Computed volume per atom, formation energy and band gap across crystals of four elements

This table collects 7 crystals of four elements. Their volume per atom, formation energy and band gap were calculated with SIESTA at the WC level.

```
crystal,structure,volume per atom (Å³),formation energy (eV/atom),band gap (eV)
BaTiB2O6,R-3,11.9,-2.942,2.56
Ba2MgB2O6,R-3m,12.3,-2.955,4.76
Zn4CdGeO6,R3,12.6,-1.477,1.98
RbLiNb2O6,R3,16.2,-2.637,3.86
AlBSbAs,Pm,21.0,0.160,0.00
In3SbAsP,Imm2,29.8,-0.133,0.00
BaCa2PbS,P4/mmm,33.8,-1.150,0.00
```

As a rule of thumb for this set, the higher the formation energy, the smaller the band gap, with some exceptions. An example that goes the other way: the formation energy of RbLiNb2O6 (-2.637 eV/atom) is higher than that of BaTiB2O6 (-2.942 eV/atom), and still RbLiNb2O6 has a larger band gap, 3.86 eV compared with 2.56 eV. BaTiB2O6 and Ba2MgB2O6 have nearly the same formation energy (-2.942 eV/atom and -2.955 eV/atom), but their band gaps clearly differ: 2.56 eV against 4.76 eV.

Calculations of this kind do not show whether all of these crystals can actually be made, and some of them exist only on paper.